The values in the table were obtained from r2SCAN calculations in VASP and cover the in-plane Young's modulus and mean nearest-neighbour distance of 10 single layers.

```
crystal      in-plane Young's modulus (N/m)  mean nearest-neighbour distance (Å)
GaInCl6                                24.7                                2.400
Al3GaTeSeS2                            78.3                                2.414
TlF                                    20.7                                2.427
ReSeS                                  41.0                                2.434
AlSe                                   35.3                                2.449
InS                                    60.0                                2.528
PbPTe3                                 14.6                                2.578
ZrSeS                                  73.6                                2.612
AsTeCl                                 44.9                                2.741
CdI2                                   24.3                                3.014
```

The largest mean nearest-neighbour distance in the table was found for CdI2 (3.014 Å), the smallest mean nearest-neighbour distance for GaInCl6 (2.400 Å). In this table, the mean nearest-neighbour distance and the in-plane Young's modulus showed no clear relation. With a mean nearest-neighbour distance of 2.400 Å for GaInCl6 and 2.414 Å for Al3GaTeSeS2, the two crystals were close in mean nearest-neighbour distance, yet their in-plane Young's modulus came out clearly apart, at 24.7 N/m and 78.3 N/m.